We calculated the elastic constant C44 and formation energy of 7 crystals of space group P4mm that contain copper with PET-OMat-S in UPET 0.3.1. The table collects the results.

| crystal | C44 (GPa) | formation energy (eV/atom) |
|---|---|---|
| Al3NiCuRh | 103.21 | -0.65 |
| TiAlInCu | 63.86 | -0.19 |
| AlCoCu2 | 103.59 | -0.15 |
| TaAlCu2 | 107.84 | -0.13 |
| Mn2Ni3Cu3 | 98.13 | -0.04 |
| Nb2CuRu | 80.70 | -0.02 |
| TiCoCu2 | 67.77 | -0.12 |

No clear relation between elastic constant C44 and formation energy appears in these data.